I calculated the maximum atomic spin moments of 17 crystals that contain nitrogen with LDA, using CP2K 2026.2, and put the results in the table below. Before these calculations, the geometries had already been relaxed with PBEsol. The mean atomic mass isn't a calculated result. It follows directly from the formula.

```
crystal           mean atomic mass (u)  max. spin moment of an atom (μB)
Mg4VN4 (P-43m)                   22.69                             1.133
MnSiN2 (Pna2_1)                  27.76                             4.271
MnAl3N (P4/mmm)                  29.98                             3.134
Ti3CrC2N2 (Cmmm)                 30.95                             0.000
Ti2Cr2CN3 (Cmmm)                 31.72                             1.694
TiV2Cr2N5 (C2/m)                 32.38                             0.000
NaCr3N (P-4m2)                   38.60                             2.964
ZrCrCN (P3m1)                    42.31                             0.000
MnCoN (Pnma)                     42.63                             2.474
Zr4Cr3N7 (C2/m)                  44.21                             2.825
MnMoN2 (P-6m2)                   44.73                             2.426
Zr2VN3 (Immm)                    45.90                             1.202
MnFe3N (P4/mmm)                  47.30                             3.042
TiMo3C2N2 (P3m1)                 48.47                             0.000
MnNi3N (P4/mmm)                  49.00                             2.927
Co8GeN (P-42m)                   55.81                             1.437
Mn3AgN (P-4m2)                   57.34                             3.185
```

For these entries the maximum atomic spin moment and the mean atomic mass look unrelated, at least without a clear trend one way or the other.